Using rev-vdW-DF2 in VASP, we calculated the formation energy and lattice parameter a of 11 crystals of space group R-3m that contain tellurium, and the results are collected in the table below. Unlike the other columns, the mean atomic mass was not calculated but simply read off the chemical formula.

| crystal | mean atomic mass (u) | formation energy (eV/atom) | a (Å) |
|---|---|---|---|
| As4Te3 | 97.50 | 0.0153 | 4.03 |
| Mn3Te4 | 96.46 | -0.0658 | 3.83 |
| GeAs2Te2S2 | 77.40 | -0.0725 | 3.94 |
| Al2GeTe4 | 91.00 | -0.0897 | 3.94 |
| Sb2Te2Se | 115.54 | -0.1948 | 4.23 |
| SnTe | 123.16 | -0.2468 | 4.35 |
| In2SnTe4 | 122.68 | -0.2575 | 4.34 |
| PbBi2Te4 | 162.22 | -0.2746 | 4.47 |
| Pb4As2Te2S5 | 107.24 | -0.4295 | 4.10 |
| Zr3Te4 | 112.01 | -0.6417 | 3.80 |
| Sc4Te5Se | 89.68 | -1.2756 | 4.04 |

No crystal in the table has a lattice parameter a above that of PbBi2Te4, which comes to 4.47 Å, and none falls below that of Zr3Te4, at 3.80 Å. Where the mean atomic mass is higher, the lattice parameter a is usually larger as well. The comparison of Zr3Te4 with Sc4Te5Se goes against the trend. With 112.01 u to 89.68 u, Zr3Te4 has the higher mean atomic mass, but with 3.80 Å to 4.04 Å, its lattice parameter a is the smaller of the two.